## Values of defect formation energy, density of states near the Fermi level and maximum shift of a host atom for point defects in crystals that contain niobium

Below are 14 point defects in crystals that contain niobium. Their defect formation energy, density of states near the Fermi level and maximum shift of a host atom come from calculations with PBE+D3(BJ), run in VASP 6.6.1.

```
crystal,crystal structure,defect,defect formation energy (eV),DOS within 0.4 eV of the Fermi level (states/eV per atom),max. shift of a host atom (Å)
NbWMo2S8,Pmm2,"W interstitial, cell of 25 atoms",1.0,0.214,3.009
NbW2MoS8,P3m1,"W vacancy (site 1 of 2), cell of 35 atoms",6.0,0.240,0.308
NbMoSe4,P-6m2,"O interstitial, cell of 25 atoms",-0.7,0.252,0.479
NbSnSeS3,P3m1,"Se vacancy, cell of 23 atoms",2.2,0.279,0.377
NbWTe2Se2,P3m1,"Nb-on-Te antisite (next to 3 Nb), cell of 24 atoms",2.3,0.305,0.200
NbSnS4,P3m1,"Sn interstitial, cell of 25 atoms",0.4,0.337,0.463
NbW3Se4S4,P3m1,"W vacancy (site 3 of 3), cell of 35 atoms",5.3,0.406,0.153
Ta3NbS8,C2/m,"S vacancy (site 1 of 4), cell of 23 atoms",3.4,0.458,0.087
TaNbS4,P6_3/mmc,"Ta vacancy, cell of 35 atoms",5.6,0.522,0.125
NbPBr,P-6m2,"Nb vacancy (next to 6 P), −0.75% biaxial strain in the (0001) plane, cell of 23 atoms",2.2,0.539,0.588
NbVS4,P-6m2,"Nb vacancy, cell of 23 atoms",5.8,0.563,0.055
Nb2ReMoS8,Pmm2,"Nb vacancy (site 2 of 2), cell of 23 atoms",7.4,0.567,0.109
TaNb3Se8,P3m1,"Se interstitial, cell of 37 atoms",1.5,0.575,0.332
NbSe2,P6_3/mmc,"Se vacancy (site 1 of 2), cell of 35 atoms",1.0,0.598,0.349
```

The maximum shift of a host atom is largest for the W interstitial in NbWMo2S8 (3.009 Å) and smallest for the Nb vacancy in NbVS4 (0.055 Å). Compare the columns for maximum shift of a host atom and defect formation energy. Where the maximum shift of a host atom is larger, the defect formation energy is mostly lower. Not every pair fits. Compare the W vacancy in NbW2MoS8 (maximum shift of a host atom 0.308 Å, defect formation energy 6.0 eV) with the S vacancy in Ta3NbS8 (maximum shift of a host atom 0.087 Å, defect formation energy 3.4 eV). The maximum shift of a host atom is larger for the W vacancy in NbW2MoS8, and yet the defect formation energy is higher. Likewise, compare the Nb vacancy in NbPBr with the Se vacancy in NbSe2. The maximum shift of a host atom is larger for the Nb vacancy in NbPBr, at 0.588 Å rather than 0.349 Å. The defect formation energy does not follow this order. It is higher for the Nb vacancy in NbPBr, 2.2 eV against 1.0 eV. It helps to look at a subset. Among the crystals, 4 contain molybdenum. Their mean maximum shift of a host atom is 0.976 Å, against 0.273 Å for the remaining ones. Two points apply to the defects. They are neutral, and their energies are for exchange of atoms with the pure elements.